In the table, 6 point defects in crystals that contain indium appear with their change in volume per atom, density of states near the Fermi level and distance to the site's neighbours. Each value was calculated with HISS in the unnamed code.

| crystal | crystal structure | defect | change in volume (%) | DOS within 0.4 eV of the Fermi level (states/eV per atom) | mean distance to neighbours (Å) |
|---|---|---|---|---|---|
| Sc9ZrIn2 | P4/mmm | Hf-doped, cell of 24 atoms | −0.5 | 0.9 | 3.219 |
| In7Pd3 | Im-3m | Ni-doped, cell of 40 atoms | −0.9 | 0.2 | 2.716 |
| InAs | rock salt | P-doped, cell of 32 atoms | −0.6 | 0.4 | 2.755 |
| InSb | Cmcm | 16.7% Ga | −2.1 | 0.3 | 3.192 |
| La4InTe3 | I4/mmm | Zn-doped, cell of 32 atoms | −0.8 | 0.4 | 3.191 |
| Zr3InN2 | P6_3/mmc | B-doped, cell of 36 atoms | 1.4 | 0.4 | 2.314 |

- Of all entries, B-doped Zr3InN2 had the largest change in volume per atom (1.4 %) and InSb with 16.7% Ga the smallest change in volume per atom (−2.1 %).
- The table showed a tendency for the change in volume per atom to be larger in crystals whose density of states near the Fermi level was higher.
- For Hf-doped Sc9ZrIn2 compared with B-doped Zr3InN2, the tendency was reversed. The density of states near the Fermi level was 0.9 states/eV per atom against 0.4 states/eV per atom, while the change in volume per atom was −0.5 % against 1.4 %, so Hf-doped Sc9ZrIn2 had the higher density of states near the Fermi level and still the smaller change in volume per atom.